Crystals that contain antimony: computed density, volume per atom and density of states near the Fermi level

The following density, volume per atom and density of states near the Fermi level of 12 crystals that contain antimony were calculated with CP2K 2026.2 at the optB88-vdW level. Mean atomic masses are taken from the formulas, not from the calculations.

| crystal | density (g/cm³) | volume per atom (Å³) | DOS within 0.2 eV of the Fermi level (states/eV per atom) | mean atomic mass (u) |
|---|---|---|---|---|
| GaBSbP (R3m) | 4.96 | 19.519 | 0.4 | 58.32 |
| BiSbTe2O2 (Cmmm) | 6.71 | 25.479 | 0.4 | 102.99 |
| AlBSbN (Cm) | 4.46 | 16.139 | 0.3 | 43.39 |
| CuSbSe2 (R3m) | 5.27 | 27.029 | 0.5 | 85.81 |
| SrCu2Sb2 (P-3m1) | 5.92 | 25.719 | 0.5 | 91.65 |
| SrCd2Sb2 (P-3m1) | 5.81 | 31.794 | 0.0 | 111.19 |
| AlSb (rock salt) | 4.98 | 24.790 | 0.6 | 74.37 |
| LaPd2Sb2 (P4/nmm) | 8.24 | 23.997 | 0.4 | 119.05 |
| Al4Sb2PN (R3m) | 3.66 | 22.507 | 0.1 | 49.55 |
| B4Sb2PN (R3m) | 4.92 | 13.999 | 0.1 | 41.47 |
| AlB3Sb2N2 (Pmm2) | 4.39 | 15.632 | 0.1 | 41.37 |
| GaBSbN (R3m) | 6.03 | 14.889 | 0.2 | 54.08 |

Among these crystals, the largest volume per atom belongs to SrCd2Sb2 and the smallest volume per atom to B4Sb2PN. The volume per atom tends to follow the mean atomic mass: a higher mean atomic mass usually comes with a larger volume per atom. Compare LaPd2Sb2 with CuSbSe2: the mean atomic mass is 119.05 u against 85.81 u, while the volume per atom is 23.997 Å³ against 27.029 Å³, so the volume per atom of LaPd2Sb2 is smaller despite its higher mean atomic mass.